Here you will find calculated values of the minimum direct gap and effective electron mass for 8 crystals that contain tellurium. The calculations were done with LDA in FLEUR MaX-R8.1. Before these calculations, all structures were relaxed with a different method, r2SCAN+rVV10. The column with the mean atomic mass is derived from the formula of each crystal rather than calculated.

| crystal | mean atomic mass (u) | minimum direct gap (eV) | electron mass (mₑ) |
|---|---|---|---|
| As2Te2Se (R-3m) | 96.80 | 0.433 | 0.08 |
| GeBiSbTe4 (R3m) | 130.54 | 0.469 | 0.09 |
| GeSnBi4Te8 (C2/m) | 146.29 | 0.493 | 0.12 |
| ScGe2SbTe5 (P3m1) | 105.55 | 0.497 | 0.21 |
| Ge2BiSbTe5 (P3m1) | 123.78 | 0.499 | 0.09 |
| WTe2 (P6_3/mmc) | 146.35 | 0.964 | 0.44 |
| MoTe2 (P6_3/mmc) | 117.05 | 0.992 | 0.51 |
| Sc4GeTe7 (P-3m1) | 95.47 | 1.029 | 0.62 |

Looking at the effective electron mass and the minimum direct gap side by side, the two tend to rise together. Not every pair follows the trend. GeSnBi4Te8, whose effective electron mass is larger than that of Ge2BiSbTe5 (0.12 mₑ versus 0.09 mₑ), has a minimum direct gap of 0.493 eV, which is smaller than the 0.499 eV found for Ge2BiSbTe5. Of all crystals in the table, Sc4GeTe7 has the largest effective electron mass (0.62 mₑ) and As2Te2Se the smallest (0.08 mₑ).